## Table of effective electron mass, band gap, density and volume per atom for a set of crystals of three elements

Calculations with PBE in the unnamed code have now been completed for 6 crystals of three elements, and the table presents the resulting effective electron mass, band gap, density and volume per atom.

<table>
<tr><th>crystal</th><th>electron mass (mₑ)</th><th>band gap (eV)</th><th>density (g/cm³)</th><th>volume per atom (Å³)</th></tr>
<tr><td>CdSiO3 (Pmn2_1)</td><td>0.434</td><td>1.8</td><td>3.8</td><td>16.30</td></tr>
<tr><td>Si5SnC6 (Pm)</td><td>0.300</td><td>0.9</td><td>4.0</td><td>11.38</td></tr>
<tr><td>MgHgS2 (Cm)</td><td>0.142</td><td>0.9</td><td>4.8</td><td>24.91</td></tr>
<tr><td>Sn4Se7S (R3m)</td><td>0.349</td><td>0.4</td><td>5.3</td><td>27.71</td></tr>
<tr><td>Ge2Sn3O10 (Cmmm)</td><td>0.170</td><td>0.7</td><td>6.4</td><td>11.40</td></tr>
<tr><td>TaNb3N4 (Pmm2)</td><td>0.486</td><td>0.4</td><td>9.8</td><td>10.95</td></tr>
</table>

A larger band gap is, for the most part, accompanied by a lower density. One departure from the trend concerns Ge2Sn3O10 and Sn4Se7S. With a band gap of 0.7 eV, Ge2Sn3O10 lies above Sn4Se7S at 0.4 eV, but its density, 6.4 g/cm³, is higher than that of Sn4Se7S, 5.3 g/cm³.